## Calculated distance to the site's neighbours, maximum atomic spin moment and change in volume per atom for point defects in crystals that contain zinc

This table holds calculated distance to the site's neighbours, maximum atomic spin moment and change in volume per atom for 11 point defects in crystals that contain zinc. The method was r2SCAN, and the unnamed program.

```
crystal	crystal structure	defect	mean distance to neighbours (Å)	max. spin moment of an atom (μB)	change in volume (%)
ZnAg2SiS4	Pc	Cu-doped, cell of 32 atoms	2.2931	0.3	-0.7
ZnO	wurtzite	Pd-doped, cell of 36 atoms	2.1553	1.1	1.4
MgZn5O6	Cm	Ag-doped, cell of 36 atoms	2.2150	0.3	1.6
ZnS	P6_3mc	V-doped, cell of 32 atoms	2.3777	2.4	0.7
ZnTe	wurtzite	25% Fe	2.6479	3.5	0.3
ZnWO4	P2/c	12.5% N	2.0483	0.6	1.4
Mg2ZnSe2S	Cmc2_1	As-doped, cell of 48 atoms	2.5804	0.4	0.2
Y2ZnNiO6	R-3	Al-doped, cell of 40 atoms	1.9093	0.4	-1.0
ZnAg2I4	Pmn2_1	Bi-doped, cell of 28 atoms	3.1601	0.4	1.9
ZnSiO3	R-3	Ag-doped, cell of 40 atoms	2.1306	0.5	2.1
MgZn4O5	I4/mmm	Cu-doped, cell of 50 atoms	2.1324	0.7	-0.1
```

No clear connection between the change in volume per atom and the distance to the site's neighbours is apparent in these data. Averaged over the 6 crystals that contain oxygen, the distance to the site's neighbours is 2.0985 Å, against 2.6118 Å for the remaining crystals. Of all entries, Bi-doped ZnAg2I4 has the largest distance to the site's neighbours (3.1601 Å) and Al-doped Y2ZnNiO6 the smallest (1.9093 Å).